Take 6 crystals of space group R-3. Their band gaps, as listed below, were obtained from PBEsol+U calculations in VASP 6.6.1. The atoms were not relaxed in these runs. That step had been done before, with PBEsol. Keep in mind that the mean atomic mass is not computed. It is fixed by the formula.

```
crystal,band gap (eV),mean atomic mass (u)
MgCdC2O6,3.744,25.7
CaCdC2O6,3.591,27.3
ZnCdC2O6,3.492,29.8
La2VCrO6,0.000,47.7
La2CrNiO6,0.000,48.5
CdFeC2O6,0.000,28.8
```

Now compare the band gap with the mean atomic mass. Crystals whose band gap is larger mostly have a lower mean atomic mass. This is a tendency, not a strict rule. ZnCdC2O6 and CdFeC2O6 break the pattern. The band gap of ZnCdC2O6 is larger: 3.492 eV against 0.000 eV. But its mean atomic mass is higher: 29.8 u against 28.8 u. Calculations like these do not tell us whether all of these crystals can be made. Some of them exist only on paper.